**Data for crystals of space group P6_3/mmc: mean nearest-neighbour distance, formation energy and density**

For 10 crystals of space group P6_3/mmc, the mean nearest-neighbour distance, formation energy and density were calculated with SevenNet-0, using SevenNet. The values are given in the table below. The mean atomic mass in the table is not a result of the calculations but follows from the formula.

| crystal | mean nearest-neighbour distance (Å) | formation energy (eV/atom) | mean atomic mass (u) | density (g/cm³) |
|---|---|---|---|---|
| YOs2 | 2.788 | −0.323 | 156.5 | 14.3 |
| NaNbO2 | 2.214 | −2.212 | 37.0 | 5.4 |
| Pt2Si3 | 2.482 | −0.541 | 94.9 | 9.7 |
| LiAlO2 | 1.831 | −2.554 | 16.5 | 2.7 |
| LaAuO2 | 2.137 | −2.234 | 92.0 | 7.7 |
| TiZn2 | 2.623 | −0.213 | 59.5 | 6.5 |
| CaMg2 | 3.265 | −0.111 | 29.6 | 1.7 |
| KLaO2 | 2.465 | −2.497 | 52.5 | 3.9 |
| ZrRu2 | 2.713 | −0.372 | 97.8 | 9.7 |
| Ti2AlC | 2.306 | −0.781 | 33.7 | 4.0 |

As a rule, the crystals with the higher formation energy are also those with the larger mean nearest-neighbour distance. An exception is found in NaNbO2 and KLaO2: NaNbO2 has the higher formation energy of the two (−2.212 eV/atom against −2.497 eV/atom), yet its mean nearest-neighbour distance is smaller than that of KLaO2 (2.214 Å against 2.465 Å). The largest mean nearest-neighbour distance in the table is found for CaMg2 (3.265 Å), the smallest for LiAlO2 (1.831 Å).